Band gap, electron affinity, ionisation energy and mean nearest-neighbour distance of films that contain aluminium

The table lists band gap, electron affinity, ionisation energy and mean nearest-neighbour distance for 7 films that contain aluminium, calculated with r2SCAN+rVV10 in the unnamed plane-wave code.

```
crystal           crystal structure                     film  band gap (eV)  electron affinity (eV)  ionisation energy (eV)  mean nearest-neighbour distance (Å)
ScAlN2(010)                  Pna2_1                    3.4 Å          2.421                     2.1                   4.478                                 1.84
AlWO4(110)                     C2/m                    9.7 Å          1.323                     4.3                   5.590                                 1.85
AlGa3PN3(010)                    Cm                    6.7 Å          2.003                     3.6                   5.568                                 1.92
Al3GaP2N2(11-20)               P3m1                    8.7 Å          1.345                     4.0                   5.296                                 2.03
Cs3AlF6(110)                  Fm-3m                    9.8 Å          5.711                     1.3                   7.014                                 2.15
AlP(10-10)                 wurtzite                   10.0 Å          2.141                     3.8                   5.933                                 2.32
AlAs(10-10)                       –  14 Å, As at the surface          1.812                     3.8                   5.622                                 2.42
```

As a rule, the band gap is smaller in crystals whose electron affinity is larger. An exception: AlP(10-10) has a larger electron affinity than AlGa3PN3(010) (3.8 eV, 3.6 eV), while its band gap of 2.141 eV is larger than the 2.003 eV of AlGa3PN3(010). At the top of the electron affinity range is AlWO4(110) with 4.3 eV. At the bottom is Cs3AlF6(110) with 1.3 eV.